**Table of maximum gap near the Fermi level and change in volume per atom for point defects in crystals that contain gallium**

Here are 11 point defects in crystals that contain gallium with their maximum gap near the Fermi level and change in volume per atom, calculated with PBE using VASP.

```
crystal     crystal structure                                             defect  max. gap near the Fermi level (eV)  change in volume (%)
AlGa2P3                  C2/m                                            8.33% C                               0.476                  -4.6
Ga3InP4                 P-43m                                           6.25% Si                               0.862                   0.5
Ga4As3P                    Cm                                           12.5% Si                               0.310                   0.7
Sc2AlGaO6                  R3                         Ge-doped, cell of 40 atoms                               2.905                   0.9
GaP                     I-4m2  12.5% Sn, +2.4% biaxial strain in the (001) plane                               0.777                   1.8
Rb2KGaF6                Fm-3m                         Tl-doped, cell of 40 atoms                               4.718                   2.0
Ga2AsP                    R3m                                           14.3% Te                               0.573                   3.1
AlGa2N3                  P3m1                                           16.7% Sn                               1.685                   3.2
Sc3GaN4                  R-3m                                            6.25% S                               0.493                   3.4
AlGa2As3                 P3m1                         Te-doped, cell of 24 atoms                               0.336                   3.6
Mg2Al3GaO8               C2/m                         In-doped, cell of 28 atoms                               2.957                   5.0
```

The maximum gap near the Fermi level and the change in volume per atom don't seem to be related in any clear way here. Ge-doped Sc2AlGaO6 and In-doped Mg2Al3GaO8 have nearly the same maximum gap near the Fermi level (2.905 eV and 2.957 eV), but clearly different values of the change in volume per atom: 0.9 % against 5.0 %. In terms of maximum gap near the Fermi level, the range runs from 0.310 eV for Ga4As3P with 12.5% Si up to 4.718 eV for Tl-doped Rb2KGaF6.